## On the Fermi velocity and formation energy of crystals of three elements

Below are Fermi velocity and formation energy of 14 crystals of three elements, all computed with SCAN using VASP 6.6.1.

```
crystal,mean Fermi velocity (×10⁵ m/s),formation energy (eV/atom)
GaInSe2 (P4/mmm),8.56,-0.3944
TiMoSi2 (Pmmm),5.62,-0.3337
IrRuSi2 (P4/mmm),4.07,-0.5242
Rh2WMo (P4/mmm),7.68,-0.1961
HfVSi2 (Pmmm),4.62,-0.3098
MoSiC2 (P-4m2),3.75,0.4278
TaMoN2 (Imm2),5.13,-0.8709
NiRuSi2 (P4/mmm),5.34,-0.5152
Co2NiCu (I4/mmm),3.35,0.0809
HfTiSi2 (Pmmm),4.95,-0.4720
KGaHg2 (F-43m),8.49,-0.0234
TiTaSi2 (Pmmm),5.83,-0.3747
LiAl2Rh (Heusler),8.70,-0.8662
TiNbSi2 (Pmmm),5.35,-0.4455
```

Here the Fermi velocity and the formation energy are not clearly related.